### Films with (100) faces compared by ionisation energy, minimum direct gap, surface energy and electron affinity

We calculated the ionisation energy, minimum direct gap, surface energy and electron affinity of 8 films with (100) faces with r2SCAN, running the calculations in GPAW. The table gathers the results.

```
crystal,crystal structure,film,ionisation energy (eV),minimum direct gap (eV),surface energy (J/m²),electron affinity (eV)
KMgBi(100),P4/nmm,7.3 Å,3.7,0.8,0.5,3.0
InHO2(100),Pmn2_1,8.3 Å,6.4,2.0,1.4,4.4
Cs2PdI6(100),I4/mmm,13.8 Å,6.2,0.7,0.1,5.5
CdHgS2(100),Pmn2_1,8.5 Å,6.2,1.7,0.3,4.4
BPS4(100),I-4,10.6 Å,5.8,2.6,0.6,3.4
KCdSb(100),P4/nmm,14.4 Å,3.3,0.7,0.4,2.7
SnPb2Te2Se(100),Imm2,4.4 Å,4.6,1.1,0.2,3.5
In3SbAs2(100),I-4m2,6.6 Å,4.9,0.9,0.6,4.4
```

The largest electron affinity belongs to Cs2PdI6(100) (5.5 eV), the smallest to KCdSb(100) (2.7 eV). In this table, ionisation energy and electron affinity tend to move in the same direction, with a higher ionisation energy in most cases pairing with a larger electron affinity. InHO2(100) and Cs2PdI6(100) run against this tendency. InHO2(100) has the higher ionisation energy of the two (6.4 eV and 6.2 eV), while its electron affinity is smaller (4.4 eV and 5.5 eV).